### Computed electron affinity, minimum direct gap and ionisation energy in films with (11-20) faces that contain germanium

Here we consider 16 films with (11-20) faces that contain germanium and report their electron affinity, minimum direct gap and ionisation energy, which were calculated at the PBEsol level with VASP.

| crystal | crystal structure | film | electron affinity (eV) | minimum direct gap (eV) | ionisation energy (eV) |
|---|---|---|---|---|---|
| GeSiC2(11-20) | R3m | 4.7 Å, H-capped | 2.276 | 2.85 | 5.0 |
| Si3Ge(11-20) | P3m1 | 3.9 Å, H-capped | 2.735 | 3.07 | 5.6 |
| SiGe(11-20) | P3m1 | 5.9 Å, H-capped | 3.266 | 1.42 | 4.7 |
| Ge(11-20) | P6_3/mmc | 10.0 Å, H-capped | 3.448 | 1.20 | 4.5 |
| Ge3Pb2Te5(11-20) | – | 10 Å, Pb at the surface | 3.823 | 0.32 | 4.0 |
| MgGeN2(11-20) | R-3m | 7.4 Å | 3.998 | 0.33 | 4.3 |
| Ge2SnS3(11-20) | P3m1 | 5.8 Å | 4.022 | 0.71 | 4.5 |
| GeSnPbC(11-20) | R3m | 4.1 Å | 4.025 | 0.56 | 4.6 |
| GeSb2Se4(11-20) | R-3m | 3.9 Å | 4.054 | 1.28 | 5.2 |
| GeSe(11-20) | R3m | 3.9 Å | 4.061 | 0.91 | 4.9 |
| GeSn2C(11-20) | R3m | 3.9 Å | 4.085 | 0.60 | 4.6 |
| GeSnTeSe(11-20) | R3m | 8.4 Å | 4.103 | 0.70 | 4.7 |
| GeSn4Te4Se(11-20) | R3m | 6.5 Å | 4.211 | 0.45 | 4.5 |
| MgGeAsP(11-20) | R3m | 4.0 Å | 4.280 | 1.28 | 5.5 |
| Ge7C(11-20) | P3m1 | 3.8 Å | 4.375 | 0.45 | 4.8 |
| HgGeSb2(11-20) | R3m | 4.5 Å | 4.416 | 0.50 | 4.8 |

At one end of the range stands Si3Ge(11-20), with a minimum direct gap of 3.07 eV, and at the other Ge3Pb2Te5(11-20), with 0.32 eV. A larger minimum direct gap generally goes along with a higher ionisation energy in this set.

Not every pair follows this pattern. Although Ge(11-20) has a larger minimum direct gap than Ge7C(11-20), 1.20 eV versus 0.45 eV, its ionisation energy of 4.5 eV is lower than that of Ge7C(11-20), which is 4.8 eV. A second exception concerns Ge2SnS3(11-20) and HgGeSb2(11-20). Although Ge2SnS3(11-20) has the larger minimum direct gap (0.71 eV against 0.50 eV), its ionisation energy is lower than that of HgGeSb2(11-20) (4.5 eV against 4.8 eV).